# The mean nearest-neighbour distance and lattice parameter c of crystals of the NiAs type that contain phosphorus

The table below lists the mean nearest-neighbour distance and lattice parameter c of 8 crystals of the NiAs type that contain phosphorus. All values were calculated with MACE-MPA-0 in MACE.

\begin{tabular}{lrr}
\hline
crystal & mean nearest-neighbour distance (Å) & c (Å) \\
\hline
TaP & 2.5093 & 6.617 \\
VP & 2.3793 & 6.136 \\
GaP & 2.5765 & 6.155 \\
NiP & 2.3375 & 4.838 \\
NbP & 2.5290 & 6.585 \\
CrP & 2.3252 & 5.827 \\
LaP & 3.0514 & 7.371 \\
WP & 2.4469 & 6.424 \\
\hline
\end{tabular}

Of the crystals in the table, LaP has the largest lattice parameter c, at 7.371 Å, and NiP has the smallest, at 4.838 Å. In this table, a larger lattice parameter c mostly goes along with a larger mean nearest-neighbour distance. This does not hold for TaP and GaP. Although TaP has the larger lattice parameter c of the two (6.617 Å against 6.155 Å), its mean nearest-neighbour distance is smaller, at 2.5093 Å against 2.5765 Å.